Calculated quantities: density of states near the Fermi level, maximum atomic spin moment, surface energy and work function. Set: 12 films that contain nickel. Method: PBEsol. Program: Quantum ESPRESSO 7.5.

```
crystal         crystal structure    film  DOS within 0.2 eV of the Fermi level (states/eV per atom)  max. spin moment of an atom (μB)  surface energy (J/m²)  work function (eV)
CoNi(11-20)                  R-3m   3.7 Å                                                      1.534                               2.0                   2.80                 4.6
Fe3Ni2(110)                  C2/m   7.5 Å                                                      1.091                               2.8                   2.79                 4.5
FeNi(110)                  P4/mmm   5.3 Å                                                      1.007                               2.9                   2.77                 4.8
FeCoNi2(110)                 P4mm   6.9 Å                                                      1.203                               2.9                   2.76                 4.8
Fe3Ni2Pt(100)                Pmma   5.5 Å                                                      1.004                               3.1                   2.65                 4.9
Fe2Ni(0001)             CdI2 type  12.1 Å                                                      1.172                               3.0                   2.57                 4.1
NiCu(110)                    C2/m   4.7 Å                                                      1.388                               0.5                   2.50                 4.5
NiPt(10-10)                  R-3m   4.6 Å                                                      1.753                               0.9                   2.31                 5.4
Mn2CoNiP2(100)             Pmn2_1   6.8 Å                                                      0.716                               3.1                   2.30                 4.7
AlFeCoNi(110)                P4mm   8.1 Å                                                      0.571                               2.8                   2.01                 4.8
NiAu(001)                    C2/m   8.6 Å                                                      1.298                               0.6                   1.59                 5.3
CoNiCu4(11-20)               R-3m   3.8 Å                                                      1.368                               1.8                   1.43                 4.7
```

A close match in density of states near the Fermi level between NiCu(110) and CoNiCu4(11-20) (1.388 states/eV per atom, 1.368 states/eV per atom) is accompanied by a clear difference in maximum atomic spin moment (0.5 μB, 1.8 μB). In general, where the density of states near the Fermi level is higher, the maximum atomic spin moment is smaller. Compare Fe2Ni(0001) (density of states near the Fermi level 1.172 states/eV per atom, maximum atomic spin moment 3.0 μB) with AlFeCoNi(110) (density of states near the Fermi level 0.571 states/eV per atom, maximum atomic spin moment 2.8 μB). Here the crystal with the higher density of states near the Fermi level has the larger maximum atomic spin moment. For the subset of 6 crystals that contain iron, the average maximum atomic spin moment is 2.9 μB. The complementary subset averages 1.5 μB.